The table lists the formation energy and minimum direct gap of 15 crystals that contain oxygen, all calculated with r2SCAN in VASP 6.6.1.

| crystal | formation energy (eV/atom) | minimum direct gap (eV) |
|---|---|---|
| SrZrO2 (R3m) | −2.66 | 0.8 |
| TiAl2PbO6 (R32) | −2.63 | 1.3 |
| TaAl2BiO8 (P2) | −2.57 | 2.1 |
| SrTiO3 (Imma) | −3.50 | 2.3 |
| BaSrScBiO6 (R3) | −2.70 | 2.5 |
| La4PtO8 (Cmmm) | −2.98 | 2.5 |
| SiO2 (fluorite) | −1.71 | 2.7 |
| ZrTiO4 (Pmmn) | −3.46 | 2.7 |
| ZrGe2S2O4 (P1) | −1.78 | 3.0 |
| SnSO3 (P2_1/m) | −1.30 | 3.3 |
| MgZn2O3 (I4/mmm) | −2.05 | 3.4 |
| Sc3In3WO12 (R3) | −2.76 | 3.5 |
| BaZnO2 (R-3m) | −2.13 | 3.5 |
| ZrHfSn2O8 (P2) | −2.84 | 3.8 |
| LaYMgO4 (Aem2) | −3.52 | 4.4 |

Among these crystals, LaYMgO4 has the largest minimum direct gap, at 4.4 eV, while SrZrO2 has the smallest, at 0.8 eV. No clear link between the formation energy and the minimum direct gap appears among these crystals. Consider SrTiO3 and LaYMgO4: the formation energies are nearly equal, −3.50 eV/atom and −3.52 eV/atom, but the minimum direct gaps are 2.3 eV and 4.4 eV. The 3 crystals that contain strontium have a mean minimum direct gap of 1.9 eV, the others one of 3.0 eV.